The following 11 crystals of three elements are shown with minimum direct gap, effective electron mass and effective hole mass. The calculations used PBEsol and were run in PySCF. Before these calculations, all crystal structures had been relaxed with r2SCAN. Unlike the other values, the mean atomic mass follows directly from the formula.

```json
[
  {"crystal": "CsGeI3 (cubic perovskite)", "minimum direct gap (eV)": 0.40, "electron mass (mₑ)": 0.078, "mean atomic mass (u)": 117, "hole mass (mₑ)": 0.04},
  {"crystal": "CsGeBr3 (cubic perovskite)", "minimum direct gap (eV)": 0.44, "electron mass (mₑ)": 0.094, "mean atomic mass (u)": 89, "hole mass (mₑ)": 0.04},
  {"crystal": "CsZnSb (P-6m2)", "minimum direct gap (eV)": 0.44, "electron mass (mₑ)": 0.044, "mean atomic mass (u)": 107, "hole mass (mₑ)": 0.10},
  {"crystal": "CsAuBr3 (I4/mmm)", "minimum direct gap (eV)": 0.59, "electron mass (mₑ)": 0.175, "mean atomic mass (u)": 114, "hole mass (mₑ)": 0.18},
  {"crystal": "CsZnP (P-6m2)", "minimum direct gap (eV)": 0.70, "electron mass (mₑ)": 0.174, "mean atomic mass (u)": 76, "hole mass (mₑ)": 0.23},
  {"crystal": "CsGeCl3 (cubic perovskite)", "minimum direct gap (eV)": 0.73, "electron mass (mₑ)": 0.150, "mean atomic mass (u)": 62, "hole mass (mₑ)": 0.08},
  {"crystal": "LiSbS2 (P3m1)", "minimum direct gap (eV)": 0.87, "electron mass (mₑ)": 0.805, "mean atomic mass (u)": 48, "hole mass (mₑ)": 0.15},
  {"crystal": "KIrS2 (P-3m1)", "minimum direct gap (eV)": 1.28, "electron mass (mₑ)": 0.422, "mean atomic mass (u)": 74, "hole mass (mₑ)": 0.90},
  {"crystal": "TiZnN2 (P3m1)", "minimum direct gap (eV)": 1.34, "electron mass (mₑ)": 1.544, "mean atomic mass (u)": 35, "hole mass (mₑ)": 0.40},
  {"crystal": "TaRuP (half-Heusler)", "minimum direct gap (eV)": 1.47, "electron mass (mₑ)": 0.286, "mean atomic mass (u)": 104, "hole mass (mₑ)": 0.62},
  {"crystal": "Sc5GaN6 (P-6m2)", "minimum direct gap (eV)": 1.49, "electron mass (mₑ)": 0.516, "mean atomic mass (u)": 32, "hole mass (mₑ)": 0.30}
]
```

Averaged over the 6 crystals that contain caesium, the effective hole mass is 0.11 mₑ. For the others it is 0.47 mₑ. In general, the larger the effective hole mass, the larger the minimum direct gap. One exception is KIrS2 against Sc5GaN6. KIrS2 has the larger effective hole mass (0.90 mₑ against 0.30 mₑ), but its minimum direct gap is smaller: 1.28 eV against 1.49 eV.